**Results for crystals that contain magnesium: band gaps**

Entries: 18 crystals that contain magnesium. Columns: band gaps, as calculated with PBEsol in SIESTA. Relaxation was done separately, with PBE, ahead of these calculations. Mean atomic mass comes from the formula alone, not from the calculations.

| crystal | structure | band gap (eV) | mean atomic mass (u) |
|---|---|---|---|
| Y4MgScOs2 | R-3m | 0.00 | 100.7 |
| MgAg4Sn | F-43m | 0.00 | 95.7 |
| MgCdSn2PbS5 | Fmm2 | 0.00 | 74.2 |
| MgCdSe2 | P6_3mc | 1.28 | 73.7 |
| Mg4TeSe3 | R3m | 1.52 | 57.7 |
| MgSn3O4 | P4/mmm | 0.00 | 55.6 |
| Li2Mg3As2Se | P4/mmm | 0.00 | 39.5 |
| MgZn4CuO6 | P3m1 | 0.00 | 37.1 |
| MgZrN2 | R-3m | 1.00 | 35.9 |
| CaMgTi2P4 | P4/mmm | 0.00 | 35.5 |
| SrMg2N2 | P-3m1 | 1.62 | 32.8 |
| MgGa2O4 | spinel | 2.98 | 32.5 |
| MgSiP2 | Pna2_1 | 1.76 | 28.6 |
| Mg2ZnO3 | C2/m | 2.67 | 27.0 |
| Mg2CuO3 | Immm | 0.00 | 26.7 |
| MgSiN2 | Pna2_1 | 3.99 | 20.1 |
| MgSiN2 | R-3m | 4.04 | 20.1 |
| MgSiO3 | Pnma | 5.35 | 20.1 |

- In most cases a higher mean atomic mass comes with a smaller band gap.
- The comparison between Mg4TeSe3 and Mg2CuO3 breaks the pattern. The mean atomic mass is 57.7 u for Mg4TeSe3 and 26.7 u for Mg2CuO3, but the band gap of Mg4TeSe3, 1.52 eV, is larger than the 0.00 eV found for Mg2CuO3.
- Mg2ZnO3 (mean atomic mass 27.0 u, band gap 2.67 eV) and Mg2CuO3 (mean atomic mass 26.7 u, band gap 0.00 eV) match in mean atomic mass but not in band gap.
- Crystals that contain silicon, 4 in all, show a mean band gap of 3.79 eV. For the others the mean is 0.79 eV.

Whether every crystal here can actually be made is not settled by calculations of this kind. Some are known only on paper.